Below are 11 crystals that contain oxygen. Their band gap and mean nearest-neighbour distance come from calculations with vdW-DF-cx, run in SIESTA.

| crystal | structure | band gap (eV) | mean nearest-neighbour distance (Å) |
|---|---|---|---|
| GeO2 | rutile | 0.8 | 1.91 |
| ZrNbO4 | P-4m2 | 0.0 | 2.07 |
| Zr2HfO6 | I4/mmm | 3.3 | 2.20 |
| As2SeO2 | I4/mmm | 0.0 | 2.32 |
| Mg3Zn2CdO6 | Pm | 1.3 | 2.00 |
| ZnIn2O4 | spinel | 1.2 | 2.08 |
| SrZrO3 | cubic perovskite | 3.3 | 2.24 |
| ZrHfO4 | I-4m2 | 3.9 | 2.07 |
| WSiO5 | I4mm | 1.5 | 1.73 |
| MgZn2O3 | P3m1 | 1.4 | 1.98 |
| Ba3ZrSn2O9 | Cmmm | 1.7 | 2.25 |

Knowing the band gap of a crystal here tells us little about its mean nearest-neighbour distance. The two are not clearly related.